## Volume per atom, formation energy and density of states near the Fermi level across crystals that contain hafnium

Here we give the volume per atom, formation energy and density of states near the Fermi level for 11 crystals that contain hafnium. These are calculated values, obtained with PBEsol in the unnamed plane-wave code.

\begin{tabular}{lrrr}
\hline
crystal & volume per atom (Å³) & formation energy (eV/atom) & DOS within 0.2 eV of the Fermi level (states/eV per atom) \\
\hline
HfVCd (I4mm) & 18.0 & 0.169 & 0.99 \\
HfNbMo2N4 (P4/mmm) & 10.4 & -0.886 & 0.59 \\
HfCd (P4/nmm) & 20.7 & -0.106 & 0.58 \\
HfTa3Si2 (Fmm2) & 16.3 & -0.643 & 0.57 \\
HfSi2 (P6/mmm) & 16.0 & -0.241 & 0.54 \\
ZrHf2VSi4 (Pmm2) & 16.3 & -0.494 & 0.52 \\
Hf2V2SiGe (P4mm) & 15.8 & -0.730 & 0.43 \\
HfNbSi2 (Immm) & 16.2 & -0.490 & 0.40 \\
HfNbB2 (Pmn2\_1) & 11.9 & -0.818 & 0.34 \\
HfTa3C4 (P4/mmm) & 11.2 & -0.772 & 0.31 \\
HfTaNb2N4 (P3m1) & 10.7 & -1.424 & 0.18 \\
\hline
\end{tabular}

HfNbMo2N4 and HfCd mark the lower and upper limits of the volume per atom, with 10.4 Å³ and 20.7 Å³ respectively. Sorting the table by formation energy shows the volume per atom mostly increasing along with it. Compare HfSi2 and HfTa3Si2. The formation energy of HfSi2 (-0.241 eV/atom) is higher than that of HfTa3Si2 (-0.643 eV/atom), but the volume per atom of HfSi2 (16.0 Å³) is smaller than that of HfTa3Si2 (16.3 Å³). For the other crystals the mean volume per atom is 16.3 Å³, whereas the 4 crystals that contain niobium average 12.3 Å³.